### Exercise: maximum zone-centre phonon frequency without LO shift, density of states near the Fermi level, Young's modulus and lattice parameter a for crystals with the Heusler structure

We look at 18 crystals with the Heusler structure. The table gives their maximum zone-centre phonon frequency without LO shift, density of states near the Fermi level, Young's modulus and lattice parameter a. The values were calculated in VASP with LDA.

| crystal | max. phonon at Γ, no LO shift (cm⁻¹) | DOS within 0.2 eV of the Fermi level (states/eV per atom) | Young's modulus (GPa) | a (Å) |
|---|---|---|---|---|
| Li2AlAg | 423.3 | 0.29 | 67 | 6.0813 |
| Al2CuIr | 325.8 | 0.35 | 143 | 5.9298 |
| MnCo2Si | 334.0 | 0.42 | 311 | 5.5129 |
| Al2AuPd | 267.1 | 0.21 | 104 | 6.1602 |
| Ti2MnCr | 280.1 | 1.59 | 104 | 5.8639 |
| Li2AuPd | 455.7 | 0.21 | 82 | 5.8814 |
| Li2AgSn | 365.8 | 0.27 | 60 | 6.3060 |
| LiAlCu2 | 446.1 | 0.27 | 127 | 5.7546 |
| Ni2AuSn | 204.0 | 0.50 | 93 | 6.0553 |
| Li2MgTl | 332.8 | 0.30 | 55 | 6.5605 |
| AlNi2W | 316.0 | 0.63 | 156 | 5.8022 |
| AlOs2Mo | 320.4 | 0.59 | 328 | 6.0772 |
| MnCrAl2 | 350.3 | 0.72 | 199 | 5.8450 |
| MnCo2Ge | 279.7 | 0.39 | 275 | 5.6079 |
| Mg2CdCu | 249.3 | 0.28 | 68 | 6.4685 |
| TiAlNi2 | 335.6 | 0.85 | 196 | 5.7741 |
| LiPd2Sn | 365.9 | 0.39 | 68 | 6.1994 |
| Li2AgPd | 440.4 | 0.24 | 58 | 5.9159 |

The lattice parameter a and the Young's modulus mostly move in opposite ways. A crystal with a larger lattice parameter a usually has a lower Young's modulus. AlOs2Mo has a larger lattice parameter a than LiAlCu2 (6.0772 Å against 5.7546 Å). Yet its Young's modulus is higher: 328 GPa against 127 GPa. Split the table in two. The 4 crystals that contain manganese have a mean Young's modulus of 222 GPa. The rest have 115 GPa.